# Survey of maximum gap near the Fermi level and maximum atomic spin moment across point defects in crystals that contain tellurium

Below are 6 point defects in crystals that contain tellurium. For each, the maximum gap near the Fermi level and maximum atomic spin moment were calculated with HSE06, using VASP 6.6.1. The geometries were not relaxed with the same method. They had been relaxed with LDA in advance.

\begin{tabular}{lrrrr}
\hline
crystal & crystal structure & defect & max. gap near the Fermi level (eV) & max. spin moment of an atom (μB) \\
\hline
Mg3MnTe4 & P-4m2 & H interstitial, cell of 33 atoms & 2.20 & 4.3 \\
Cd2TeSe & P3m1 & Bi-doped, cell of 36 atoms & 0.24 & 0.3 \\
Al2CdTe4 & I-4 & Sb-doped, cell of 35 atoms & 0.87 & 0.2 \\
BaTe & rock salt & H interstitial, cell of 33 atoms & 1.03 & 0.2 \\
TaAu3Te2S2 & Cmm2 & Br-doped, −0.8\% biaxial strain in the (010) plane, cell of 32 atoms & 1.15 & 0.2 \\
Sb2TeSe2 & – & 12.5\% Si, sheet & 0.32 & 0.2 \\
\hline
\end{tabular}

The table gives no sign of a clear link between the maximum gap near the Fermi level and the maximum atomic spin moment. Among these crystals, the maximum gap near the Fermi level of the H interstitial in Mg3MnTe4 is largest, namely 2.20 eV. That of Bi-doped Cd2TeSe is smallest, namely 0.24 eV.